We ran PBEsol calculations in the unnamed plane-wave code on 9 crystals that contain silver and collected their density, Fermi velocity and elastic constant C11 in the table below.

| crystal | structure | density (g/cm³) | mean Fermi velocity (×10⁵ m/s) | C11 (GPa) |
|---|---|---|---|---|
| SrZn2Ag | P4/mmm | 6.532 | 5.129 | 55 |
| InAgSn | R3m | 8.345 | 10.580 | 61 |
| LaAg | CsCl type | 7.754 | 4.676 | 63 |
| Ag2Au | antifluorite | 11.233 | 10.842 | 91 |
| AgAuSn | R3m | 11.932 | 9.326 | 95 |
| InAg2Sn | P4/mmm | 9.155 | 11.252 | 98 |
| NiAg3 | P-6m2 | 10.482 | 5.246 | 216 |
| Cu2AgIr | P4/mmm | 13.378 | 5.025 | 346 |
| AgRhIr2 | P3m1 | 17.043 | 4.587 | 513 |

There is a rough trend in the table: a higher density mostly comes with a higher elastic constant C11. An exception to watch for is Ag2Au. Its density of 11.233 g/cm³ is above the 9.155 g/cm³ of InAg2Sn, and still its elastic constant C11 (91 GPa) is lower than that of InAg2Sn (98 GPa). No crystal in the table has an elastic constant C11 above that of AgRhIr2 (513 GPa) or below that of SrZn2Ag (55 GPa).